Crystals that contain tellurium: mean nearest-neighbour distance, maximum zone-centre phonon frequency without LO shift and minimum optical phonon frequency

The 11 crystals that contain tellurium in this table are compared by mean nearest-neighbour distance, maximum zone-centre phonon frequency without LO shift and minimum optical phonon frequency. The calculations used LDA and were run in SIESTA.

| crystal | structure | mean nearest-neighbour distance (Å) | max. phonon at Γ, no LO shift (cm⁻¹) | min. optical phonon at Γ (cm⁻¹) |
|---|---|---|---|---|
| AsTe3H | R-3 | 2.37 | 663.12 | −689 |
| Ga2In2TeSe3 | P3m1 | 2.58 | 268.05 | 19 |
| MgHgTeSe | Pmm2 | 2.65 | 284.86 | 25 |
| WTeSe | P-3m1 | 2.60 | 284.43 | 27 |
| MoTe2 | P6_3/mmc | 2.71 | 294.17 | 30 |
| ZnTe | P6_3mc | 2.60 | 217.99 | 30 |
| WMoTeSe3 | P3m1 | 2.57 | 344.26 | 31 |
| LiIn3P2Te2 | P-4m2 | 2.59 | 377.98 | 31 |
| InTe | R3m | 2.79 | 213.05 | 34 |
| BiSbTe2S | R3m | 2.93 | 209.20 | 52 |
| Na2Li2TeSe | R3m | 2.78 | 296.00 | 59 |

With some exceptions, the crystals with higher minimum optical phonon frequencies are also those with larger mean nearest-neighbour distances. The tendency does not hold for WMoTeSe3 and MgHgTeSe. The minimum optical phonon frequency of WMoTeSe3, 31 cm⁻¹, is higher than that of MgHgTeSe, 25 cm⁻¹, but its mean nearest-neighbour distance, 2.57 Å, is smaller than the 2.65 Å of MgHgTeSe. The mean nearest-neighbour distance ranges from 2.37 Å for AsTe3H to 2.93 Å for BiSbTe2S.

A negative value in the phonon table is an imaginary frequency. It follows that the structure is not stable in the form considered. Such calculations leave open whether all these crystals can be made. Several of them exist only on paper.